Crystals that contain antimony, calculated Debye temperature and maximum zone-centre phonon frequency without LO shift

The following values of Debye temperature and maximum zone-centre phonon frequency without LO shift were calculated for 7 crystals that contain antimony with PBE+D3(BJ), using SIESTA 5.4.2.

| crystal | structure | elastic Debye temperature (K) | max. phonon at Γ, no LO shift (cm⁻¹) |
|---|---|---|---|
| Na6BiSb | P-6m2 | 216.8 | 211.72 |
| AlGa2In2Sb5 | Imm2 | 228.4 | 310.80 |
| Ba2LaSbO6 | C2/m | 296.1 | 680.50 |
| Al2SbAs | P3m1 | 321.2 | 364.21 |
| Ga4SbAsP2 | P-42m | 341.0 | 338.52 |
| InBSbP | R3m | 349.1 | 689.82 |
| Sr2InSbO6 | P4/mmm | 422.1 | 711.54 |

The Debye temperature and the maximum zone-centre phonon frequency without LO shift generally rise together across the table. The tendency does not hold for Ga4SbAsP2 and Ba2LaSbO6. Although Ga4SbAsP2 has the higher Debye temperature, 341.0 K compared with 296.1 K, its maximum zone-centre phonon frequency without LO shift of 338.52 cm⁻¹ is lower than the 680.50 cm⁻¹ of Ba2LaSbO6. Sr2InSbO6 shows the highest Debye temperature, 422.1 K, while Na6BiSb shows the lowest Debye temperature, 216.8 K.